The table lists formation energy and maximum atomic spin moment for 11 crystals of space group P4mm that contain copper. All values were calculated with PBEsol in GPAW 26.7.0.

```
crystal        formation energy (eV/atom)  max. spin moment of an atom (μB)
Ti2Cu5AgMo2                         0.060                               0.2
HfTiCu3                            -0.137                               0.2
TiVCd3Cu3                           0.156                               0.3
CoCuPtMo9                           0.090                               0.4
ZrTiCu2                            -0.082                               0.6
CuPb2H4BrClO4                      -1.034                               0.6
TiVCu3Pb3                           0.283                               1.9
BaYCrCuO5                          -2.333                               2.4
MgFeCuMo                            0.306                               2.4
Fe3Cu5                              0.107                               2.4
MnAlCdCu                           -0.028                               2.6
```

Of the crystals listed, 5 contain titanium. On average their maximum atomic spin moment is 0.6 μB, against 1.8 μB for the rest. No clear link between formation energy and maximum atomic spin moment appears here.